**Calculated band gaps for crystals of space group P4/mmm**

We calculated the band gaps of 9 crystals of space group P4/mmm with HSE06, using VASP. The results are shown in the table below. These calculations did not relax the structures themselves. The structures had already been relaxed with PBEsol. We should keep in mind that the mean atomic mass is not a calculated result. It is simply read off from the formula.

```
crystal,band gap (eV),mean atomic mass (u)
Ca2ScTaO6,3.3,40.2
LiInCl2,2.3,48.2
BaSrZr2O6,4.8,50.3
NaAgCl2,2.9,50.4
CsZn4AsN2,0.3,62.2
TiRuPb2O6,0.0,65.9
Cs4SnPbCl12,2.8,71.3
Co2NiIr,0.0,92.2
FePt,0.0,125.5
```

There is a tendency in the table: where the band gap is larger, the mean atomic mass is usually lower. It is a tendency, not a strict law, so some crystals may not follow it. NaAgCl2 does not follow this pattern. Its band gap of 2.9 eV is larger than the 2.3 eV of LiInCl2, yet its mean atomic mass, 50.4 u, is higher than that of LiInCl2 (48.2 u).

These results say nothing about whether each crystal can be made in practice. A few of them exist only on paper.